Here 12 crystals that contain magnesium appear with their effective electron mass, formation energy and mean nearest-neighbour distance, each computed with TPSS using VASP.

| crystal | structure | electron mass (mₑ) | formation energy (eV/atom) | mean nearest-neighbour distance (Å) |
|---|---|---|---|---|
| Mg4Ta2O9 | P-3c1 | 1.1 | -2.8855 | 1.977 |
| Mg2HfTiO6 | Fm-3m | 0.3 | -2.6137 | 2.106 |
| Mg4Ta2S9 | P-3c1 | 0.5 | -1.1762 | 2.445 |
| Mg2GeSn2O8 | C2/m | 0.3 | -2.0137 | 1.959 |
| K2Mg2SbP | P4mm | 0.2 | -0.6440 | 3.011 |
| Mg3CdS4 | Cm | 0.2 | -1.2835 | 2.473 |
| Mg3CdSe2S2 | Pm | 0.2 | -1.2117 | 2.517 |
| MgAlSe2I | P2/m | 0.2 | -0.7748 | 2.612 |
| Sr2MgTeO6 | Fm-3m | 0.4 | -2.3851 | 2.120 |
| MgSiO3 | R3c | 0.4 | -2.7363 | 1.816 |
| Mg3CdSe2S2 | Cm | 0.2 | -1.2076 | 2.506 |
| MgPb2TeO6 | Fm-3m | 0.5 | -1.5461 | 2.123 |

K2Mg2SbP has the largest mean nearest-neighbour distance in the table, 3.011 Å, and MgSiO3 the smallest, 1.816 Å. A larger mean nearest-neighbour distance tends to go with a higher formation energy. Mg2HfTiO6 breaks the pattern relative to Mg2GeSn2O8. Its mean nearest-neighbour distance is larger (2.106 Å against 1.959 Å), and still its formation energy is lower (-2.6137 eV/atom against -2.0137 eV/atom).